Exercise: comparing distance to the site's neighbours, substitution energy and change in volume per atom across point defects in crystals that contain platinum

The values in the table are not measured but calculated: distance to the site's neighbours, substitution energy and change in volume per atom for 8 point defects in crystals that contain platinum, obtained with PBE in VASP.

```
crystal  crystal structure                      defect  mean distance to neighbours (Å)  substitution energy (eV)  change in volume (%)
BaPtP                P2_13  Rb-doped, cell of 24 atoms                            3.703                      1.57                   0.1
BaPt2S3           P4_12_12  Sr-doped, cell of 24 atoms                            3.412                      0.34                  −1.0
LiPt2Sn           P6_3/mmc  Ni-doped, cell of 32 atoms                            3.052                      1.45                  −0.7
GaPt                 P2_13  Hg-doped, cell of 32 atoms                            2.822                      1.79                   1.7
ZnPt6Sn             P4/mmm  Ga-doped, cell of 32 atoms                            2.807                     −0.43                   0.1
PtSi                  Pnma  Au-doped, cell of 32 atoms                            2.738                      1.82                   0.8
TiPtGe        half-Heusler  Ir-doped, cell of 24 atoms                            2.566                      0.60                  −0.1
CdPt5As             P4/mmm   P-doped, cell of 28 atoms                            2.465                     −0.70                  −1.1
```

Crystals with a larger change in volume per atom mostly have a higher substitution energy as well. Check Ga-doped ZnPt6Sn and Ni-doped LiPt2Sn for yourself. Ga-doped ZnPt6Sn has the larger change in volume per atom (0.1 %, against −0.7 % for Ni-doped LiPt2Sn), yet its substitution energy (−0.43 eV) is lower than that of Ni-doped LiPt2Sn (1.45 eV). The defect energies assume that atoms are exchanged with the pure elements, and the defects carry no charge.